**The Poisson's ratio and effective electron mass of crystals that contain indium**

The table below lists the Poisson's ratio and effective electron mass of 14 crystals that contain indium, all calculated at the PBEsol level with GPAW.

```
crystal             Poisson's ratio  electron mass (mₑ)
InAlSb2 (R3m)                0.2821               0.038
AlInCu2Te4 (I-4)             0.3150               0.064
ZnIn2Se4 (P-42m)             0.2767               0.110
YInSi2O7 (C2)                0.3244               0.457
LiIn2AgTe4 (I-4)             0.3401               0.099
AlIn2AsP2 (P3m1)             0.2880               0.066
YAl2InN4 (P2/m)              0.2465               0.306
AlInO3 (R3c)                 0.2667               0.284
In2SnF6 (Fm-3m)              0.3635               0.563
AlInTl2Se4 (I-42m)           0.2941               0.326
LiInSe2 (P-4m2)              0.3338               0.153
Al2InAs3 (I-4m2)             0.2794               0.070
LiIn3P2Te2 (P-4m2)           0.3321               0.090
ScIn2N3 (P-3m1)              0.2571               0.162
```

The extremes of Poisson's ratio are found in In2SnF6 (0.3635) and YAl2InN4 (0.2465). No evident connection between the effective electron mass and the Poisson's ratio emerges from these values. A mean Poisson's ratio of 0.3353 is found for the 3 crystals that contain lithium, and one of 0.2903 for the remaining crystals.